**Mean nearest-neighbour distance and ionisation energy for a set of films that contain oxygen**

For 10 films that contain oxygen, we calculated the mean nearest-neighbour distance and ionisation energy using r2SCAN as implemented in the unnamed code, and the results are collected here.

```json
[
  {"crystal": "SiGeO4(010)", "crystal structure": "P2_1/c", "film": "6.6 Å", "mean nearest-neighbour distance (Å)": 1.7531, "ionisation energy (eV)": 8.9},
  {"crystal": "SiO2(001)", "crystal structure": "rutile", "film": "5.3 Å", "mean nearest-neighbour distance (Å)": 1.6664, "ionisation energy (eV)": 8.3},
  {"crystal": "Mg2As2O7(110)", "crystal structure": "C2/m", "film": "15.5 Å", "mean nearest-neighbour distance (Å)": 1.7416, "ionisation energy (eV)": 8.0},
  {"crystal": "TiO2(110)", "crystal structure": "P4_2/mnm", "film": "9.7 Å", "mean nearest-neighbour distance (Å)": 1.8842, "ionisation energy (eV)": 7.7},
  {"crystal": "TiWO5(100)", "crystal structure": "Pmn2_1", "film": "9.5 Å", "mean nearest-neighbour distance (Å)": 1.7772, "ionisation energy (eV)": 6.8},
  {"crystal": "KLaTi2O6(100)", "crystal structure": "I-42m", "film": "10.9 Å", "mean nearest-neighbour distance (Å)": 1.9939, "ionisation energy (eV)": 6.4},
  {"crystal": "Na3BiO4(100)", "crystal structure": "I-42m", "film": "7.9 Å", "mean nearest-neighbour distance (Å)": 2.0796, "ionisation energy (eV)": 6.1},
  {"crystal": "InCuO2(11-20)", "crystal structure": "P3m1", "film": "5.2 Å", "mean nearest-neighbour distance (Å)": 1.9734, "ionisation energy (eV)": 4.7},
  {"crystal": "ScIn2Cu3O6(010)", "crystal structure": "C2/m", "film": "14.8 Å", "mean nearest-neighbour distance (Å)": 1.8977, "ionisation energy (eV)": 4.3},
  {"crystal": "ThAgPO(100)", "crystal structure": "P4/nmm", "film": "9.9 Å", "mean nearest-neighbour distance (Å)": 2.4379, "ionisation energy (eV)": 3.2}
]
```

In this set, the ionisation energy spans 3.2 eV (ThAgPO(100)) to 8.9 eV (SiGeO4(010)). The mean nearest-neighbour distance and the ionisation energy broadly move in opposite directions: where the mean nearest-neighbour distance is larger, the ionisation energy is mostly lower. KLaTi2O6(100) and ScIn2Cu3O6(010) go against this trend: KLaTi2O6(100) has the larger mean nearest-neighbour distance of the two (1.9939 Å against 1.8977 Å), yet its ionisation energy is higher (6.4 eV against 4.3 eV). The mean nearest-neighbour distance hardly separates TiO2(110) (1.8842 Å) from ScIn2Cu3O6(010) (1.8977 Å), whereas the ionisation energy does (7.7 eV versus 4.3 eV).